## Crystals of space group F-43m: band gap, formation energy and mean nearest-neighbour distance

For 10 crystals of space group F-43m, the table gives the band gap, formation energy and mean nearest-neighbour distance as calculated with r2SCAN in VASP.

| crystal | band gap (eV) | formation energy (eV/atom) | mean nearest-neighbour distance (Å) |
|---|---|---|---|
| InCu2Ag | 0.0 | 0.076 | 2.72 |
| InNi2Au | 0.0 | 0.033 | 2.67 |
| GaAgTe2 | 0.0 | -0.231 | 2.67 |
| AlCu2Ag | 0.0 | -0.052 | 2.61 |
| GaFe2Pt | 0.0 | -0.326 | 2.58 |
| Cu6BiPS8 | 0.0 | -0.272 | 2.23 |
| BaSrHfTiO6 | 2.9 | -3.581 | 2.16 |
| BaLaAgTeO6 | 0.8 | -2.071 | 2.16 |
| NaVAgF6 | 0.0 | -2.601 | 2.03 |
| Ag4WMoO8 | 2.2 | -1.369 | 1.98 |

The highest formation energy belongs to InCu2Ag at 0.076 eV/atom, the lowest formation energy to BaSrHfTiO6 at -3.581 eV/atom. On the whole, the mean nearest-neighbour distance is larger where the formation energy is higher. Compare Ag4WMoO8 and BaSrHfTiO6: the formation energy of Ag4WMoO8 is higher (-1.369 eV/atom against -3.581 eV/atom), but its mean nearest-neighbour distance is smaller (1.98 Å against 2.16 Å).